This entry collects volume per atom and density for 9 crystals that contain chromium. The values come from MACE-MPA-0 calculations carried out in MACE. The mean atomic mass column is derived from the formula, not from the calculations.

```
crystal    structure  volume per atom (Å³)  density (g/cm³)  mean atomic mass (u)
TiCrN2          P2/m                   8.9              6.0                    32
Cr4O5           Cmcm                  10.6              5.0                    32
Cr3CuC         Pm-3m                  11.2              6.8                    46
CaMgCr4O8      F-43m                  11.6              4.1                    29
V2CrFe       Heusler                  12.1              7.2                    52
TaCr2       P6_3/mmc                  14.0             11.3                    95
CrCoAs2       Pmc2_1                  14.3              7.6                    65
CrMo2          P-3m1                  15.1              9.0                    81
K3NaCr2O8      P-3m1                  16.9              2.6                    27
```

The mean atomic mass and the density tend to go up and down together across the table. To obtain the density, divide the mean atomic mass by the volume per atom. If these are in u and Å³, multiply by 1.6605 to express it in g/cm³. Among the 3 crystals that contain oxygen, the density averages 3.9 g/cm³. Among the remaining crystals it averages 8.0 g/cm³.